Using VASP 6.6.1 at the MS1 level, we computed the band gap and volume per atom of 9 crystals that contain zinc. The table collects these results. The mean atomic mass is included for comparison. It is taken from the formula and does not depend on the calculations.

| crystal | structure | band gap (eV) | mean atomic mass (u) | volume per atom (Å³) |
|---|---|---|---|---|
| MgZn3S4 | P3m1 | 2.8 | 43.59 | 20.6 |
| BaZnO2 | Cmcm | 2.6 | 58.68 | 15.7 |
| BaSrZn2O4 | Amm2 | 2.5 | 52.46 | 14.9 |
| SrZnO2 | Cmcm | 2.4 | 46.25 | 14.1 |
| MgZn3Se4 | P3m1 | 1.9 | 67.04 | 23.9 |
| Zn2Be3CdTe3Se3 | P31m | 1.8 | 74.16 | 23.6 |
| ZnBeTeSe | P3m1 | 1.8 | 70.24 | 22.8 |
| ZnCd3S4 | I-42m | 1.7 | 66.36 | 24.2 |
| ZnCuAgSnS4 | I-4 | 0.4 | 60.47 | 21.6 |

The volume per atom is largest for ZnCd3S4, at 24.2 Å³, and smallest for SrZnO2, at 14.1 Å³. Compare the volume per atom with the mean atomic mass: where one is larger, the other is usually higher too. The tendency does not hold for MgZn3S4 and BaSrZn2O4. The volume per atom of MgZn3S4 is larger, 20.6 Å³ against 14.9 Å³, but its mean atomic mass, 43.59 u, is lower than that of BaSrZn2O4, 52.46 u. One more exception: the volume per atom is larger for ZnCd3S4 (24.2 Å³) than for Zn2Be3CdTe3Se3 (23.6 Å³), but the mean atomic mass of ZnCd3S4, 66.36 u, is lower than the 74.16 u found for Zn2Be3CdTe3Se3. Split the table into the 3 crystals that contain oxygen and the rest. The mean volume per atom is 14.9 Å³ in the first group and 22.8 Å³ in the second.